**Calculated band gap and effective electron mass of crystals of four elements**

For 8 crystals of four elements, the table gives band gap and effective electron mass as calculated with LDA in SIESTA 5.4.2. All structures come from an earlier relaxation with PBE+D3(BJ), a different method. The mean atomic mass needs no calculation of the crystal, since the formula fixes it.

| crystal | band gap (eV) | mean atomic mass (u) | electron mass (mₑ) |
|---|---|---|---|
| Sb4Se3SI4 (Pm) | 1.182 | 105.30 | 0.3 |
| Si2GePb3Cl18 (R32) | 2.062 | 57.85 | 4.0 |
| LiInP2O6 (C2) | 1.744 | 27.97 | 0.7 |
| WMoTe2S2 (P3m1) | 0.352 | 99.85 | 0.5 |
| LiInPBr (R3m) | 0.727 | 58.16 | 0.4 |
| InBi3Se3S3 (R3m) | 0.407 | 107.49 | 0.2 |
| TiHgBi2O6 (P4mm) | 1.695 | 76.24 | 0.6 |
| Ti2BrN2Cl (Pmm2) | 0.505 | 39.85 | 0.3 |

In most cases, the band gap is larger where the effective electron mass is larger. Against the trend, the band gap of WMoTe2S2 (0.352 eV) is smaller than that of Sb4Se3SI4 (1.182 eV), even though the effective electron mass of WMoTe2S2 is larger, 0.5 mₑ against 0.3 mₑ. At the top of the range, Si2GePb3Cl18 reaches a band gap of 2.062 eV. At the bottom stands WMoTe2S2 with 0.352 eV.

Compared with measurement, band gaps from LDA are usually too small. Calculations of this kind do not show whether all of these crystals can be made, and some of them exist only on paper.